A worked example: formation energies in crystals of space group F-43m that contain sulfur

We calculated the formation energies of 12 crystals of space group F-43m that contain sulfur with PBEsol, running the calculations in Quantum ESPRESSO. The table gathers the results. Note the difference in origin: the mean atomic mass follows from the formula, not from the calculations.

| crystal | mean atomic mass (u) | formation energy (eV/atom) |
|---|---|---|
| Cr4FeNiS8 | 41.36 | -0.64 |
| Mn4FeCuS8 | 42.54 | -0.63 |
| MgZnAl4S8 | 32.44 | -1.16 |
| InBSCl4 | 42.78 | -0.29 |
| FeCuRh4S8 | 56.25 | -0.53 |
| Zn2SeS | 60.45 | -0.73 |
| InBSBr4 | 68.19 | -0.01 |
| BaSnSO6 | 42.68 | -1.29 |
| InBSF4 | 33.38 | -1.87 |
| InBH4S | 23.10 | 0.16 |
| BaPbSO6 | 52.51 | -1.15 |
| FeNi4CuS8 | 43.62 | -0.44 |

For formation energy, the table runs from -1.87 eV/atom for InBSF4 up to 0.16 eV/atom for InBH4S. The formation energy and the mean atomic mass do not follow each other in any clear way across these crystals. For MgZnAl4S8, the formation energy is -1.16 eV/atom and the mean atomic mass is 32.44 u. For BaPbSO6, the formation energy is -1.15 eV/atom, close to that of MgZnAl4S8, but the mean atomic mass is 52.51 u.

Keep in mind that such calculations cannot show whether every one of these crystals can be made, and some are known only on paper.